## Computed net spin moment per atom, mean nearest-neighbour distance and formation energy for crystals of two elements

For this table we took 7 crystals of two elements and ran PBEsol calculations in VASP 6.6.1 to get their net spin moment per atom, mean nearest-neighbour distance and formation energy.

| crystal | structure | net moment per atom (μB) | mean nearest-neighbour distance (Å) | formation energy (eV/atom) |
|---|---|---|---|---|
| MnAg3 | P4/mmm | 0.00 | 2.830 | 0.215 |
| CoCu3 | P6_3/mmc | 0.33 | 2.497 | 0.187 |
| MnZn6 | Cmmm | 0.38 | 2.582 | 0.057 |
| CoRu5 | P-3m1 | 0.17 | 2.575 | 0.053 |
| CrFe | P4/mmm | 0.90 | 2.420 | 0.034 |
| Co3Cu | P-3m1 | 1.16 | 2.423 | 0.033 |
| Fe3B | Cmcm | 1.34 | 2.074 | −0.254 |

The largest mean nearest-neighbour distance in the table belonged to MnAg3 (2.830 Å), and the smallest mean nearest-neighbour distance belonged to Fe3B (2.074 Å). On the whole, formation energy and mean nearest-neighbour distance moved together here. Where the formation energy was higher, the mean nearest-neighbour distance was mostly larger. One exception was CoCu3 against MnZn6. CoCu3 had the higher formation energy (0.187 eV/atom against 0.057 eV/atom), yet its mean nearest-neighbour distance was smaller, 2.497 Å against 2.582 Å.